### Crystals that contain tin: mean nearest-neighbour distance and formation energy

We calculated the mean nearest-neighbour distance and formation energy of 10 crystals that contain tin with PBE, using GPAW. The values are collected below. Only the mean atomic mass is not a calculated value. It is derived from the formula.

\begin{tabular}{lrrr}
\hline
crystal & mean atomic mass (u) & mean nearest-neighbour distance (Å) & formation energy (eV/atom) \\
\hline
BaSc2SnO6 (R32) & 44.19 & 2.0633 & -2.63 \\
Na2SnPbO4 (P-6m2) & 54.49 & 2.1890 & -1.32 \\
CdSnO3 (R32) & 55.82 & 2.1294 & -1.38 \\
ZnCdSn4O6 (Cm) & 62.39 & 2.1598 & -1.18 \\
Rb4SnS4 (P-43m) & 65.42 & 2.8549 & -0.96 \\
Sn4TeSe2S5 (Cm) & 76.72 & 2.6539 & -0.32 \\
Ge9Sn (Cm) & 77.24 & 2.5115 & 0.02 \\
Ge3Sn2 (C2/m) & 91.06 & 2.5835 & 0.03 \\
SnSb2Te2S2 (I-4m2) & 97.36 & 2.8688 & -0.05 \\
GaGeSnSb3Te8 (Pm) & 117.65 & 2.9326 & -0.06 \\
\hline
\end{tabular}

Ge3Sn2 has the highest formation energy, at 0.03 eV/atom. BaSc2SnO6 has the lowest, at −2.63 eV/atom. The formation energy and the mean atomic mass tend to rise together: where the formation energy is higher, the mean atomic mass is usually higher. An exception appears with Ge9Sn, whose formation energy of 0.02 eV/atom exceeds that of GaGeSnSb3Te8 (−0.06 eV/atom). Its mean atomic mass, 77.24 u, is nevertheless lower than that of GaGeSnSb3Te8, 117.65 u. Crystals that contain oxygen (4 of them) average −1.63 eV/atom in formation energy, compared with −0.22 eV/atom for the remaining entries.